**Calculated lattice parameter a, density of states near the Fermi level and formation energy of crystals of space group I4/mcm that contain silver**

Using the unnamed code with PBEsol, lattice parameter a, density of states near the Fermi level and formation energy were computed for 8 crystals of space group I4/mcm that contain silver, and these values make up the table below. Unlike the other columns, the mean atomic mass comes from the chemical formula, not from the calculations.

```json
[
  {"crystal": "AgSi2", "mean atomic mass (u)": 54.7, "a (Å)": 6.002, "DOS within 0.2 eV of the Fermi level (states/eV per atom)": 0.4, "formation energy (eV/atom)": 0.4375},
  {"crystal": "CsAgF3", "mean atomic mass (u)": 59.6, "a (Å)": 6.309, "DOS within 0.2 eV of the Fermi level (states/eV per atom)": 0.2, "formation energy (eV/atom)": -1.8742},
  {"crystal": "Zn2Ag", "mean atomic mass (u)": 79.5, "a (Å)": 6.074, "DOS within 0.2 eV of the Fermi level (states/eV per atom)": 0.3, "formation energy (eV/atom)": 0.1254},
  {"crystal": "CuAg2", "mean atomic mass (u)": 93.1, "a (Å)": 6.184, "DOS within 0.2 eV of the Fermi level (states/eV per atom)": 0.3, "formation energy (eV/atom)": 0.1197},
  {"crystal": "GaAgTe2", "mean atomic mass (u)": 108.2, "a (Å)": 7.788, "DOS within 0.2 eV of the Fermi level (states/eV per atom)": 0.2, "formation energy (eV/atom)": -0.0246},
  {"crystal": "In2Ag", "mean atomic mass (u)": 112.5, "a (Å)": 6.792, "DOS within 0.2 eV of the Fermi level (states/eV per atom)": 0.4, "formation energy (eV/atom)": -0.0503},
  {"crystal": "LuAgTe2", "mean atomic mass (u)": 134.5, "a (Å)": 7.040, "DOS within 0.2 eV of the Fermi level (states/eV per atom)": 0.4, "formation energy (eV/atom)": -0.5452},
  {"crystal": "AgAu2", "mean atomic mass (u)": 167.3, "a (Å)": 6.361, "DOS within 0.2 eV of the Fermi level (states/eV per atom)": 0.3, "formation energy (eV/atom)": 0.2084}
]
```

As a rule, though not without exceptions, a larger lattice parameter a goes together with a higher mean atomic mass in this table. GaAgTe2 runs against this trend. Its lattice parameter a is larger than that of AgAu2 (7.788 Å against 6.361 Å), yet its mean atomic mass is lower (108.2 u against 167.3 u). Similar lattice parameter a does not guarantee similar mean atomic mass, as CsAgF3 (6.309 Å, 59.6 u) and AgAu2 (6.361 Å, 167.3 u) show.